Maximum atomic spin moment and band gap across sheets that contain manganese

The following table collects calculated values of the maximum atomic spin moment and band gap for 8 sheets that contain manganese. Each value was obtained with LDA, as implemented in GPAW 26.7.0. Structural relaxation preceded these calculations and was done with PBE.

| crystal | max. spin moment of an atom (μB) | band gap (eV) |
|---|---|---|
| MnSe | 1.362 | 0.0 |
| MnPtS4 | 2.845 | 0.4 |
| MnPtSe3S | 2.886 | 0.2 |
| MnPtSeS3 | 2.852 | 0.4 |
| MnPtSe2S2 | 2.887 | 0.2 |
| Mn2AsPS6 | 1.947 | 0.2 |
| Mn2BiPS6 | 3.370 | 0.0 |
| MnCu2Br6 | 3.211 | 0.2 |

No clear trend connects the band gap with the maximum atomic spin moment here. The maximum atomic spin moment ranges from 1.362 μB for MnSe to 3.370 μB for Mn2BiPS6.